Listed: electron affinity, ionisation energy, surface energy and minimum direct gap of 11 films with (11-20) faces. All values were calculated with PBE+D3 in CP2K.

| crystal | crystal structure | film | electron affinity (eV) | ionisation energy (eV) | surface energy (J/m²) | minimum direct gap (eV) |
|---|---|---|---|---|---|---|
| LaLuO3(11-20) | P3m1 | 5.6 Å | 1.35 | 3.90 | 1.4 | 2.9 |
| Ga2AsN(11-20) | R3m | 7.3 Å | 4.40 | 4.90 | 0.4 | 0.6 |
| Si2GeSnC2(11-20) | P3m1 | 3.5 Å | 3.98 | 4.51 | 0.8 | 0.8 |
| Zn3SeS2(11-20) | P3m1 | 5.8 Å | 3.46 | 5.76 | 0.7 | 2.3 |
| InSb(11-20) | wurtzite | 7.0 Å | 4.09 | 4.85 | 0.5 | 1.1 |
| BaGeF6(11-20) | R-3m | 7.5 Å | 3.49 | 9.08 | 0.3 | 5.6 |
| HgCdTe2(11-20) | P3m1 | 9.2 Å | 3.98 | 5.17 | 0.3 | 1.2 |
| CdPbS2(11-20) | R-3m | 4.0 Å | 3.03 | 4.97 | 0.4 | 2.2 |
| CdHgSeS(11-20) | R3m | 4.3 Å | 4.07 | 5.70 | 0.3 | 1.6 |
| Ge2SnPb(11-20) | P3m1 | 8.9 Å | 4.30 | 4.51 | 0.6 | 0.6 |
| GaInSbP(11-20) | R3m | 4.2 Å | 3.76 | 5.12 | 0.5 | 1.6 |

A tendency is seen for the electron affinity to be smaller in crystals whose minimum direct gap is larger. Against the tendency, the electron affinity of BaGeF6(11-20) is larger than that of CdPbS2(11-20) (3.49 eV against 3.03 eV), although BaGeF6(11-20) has the larger minimum direct gap (5.6 eV against 2.2 eV).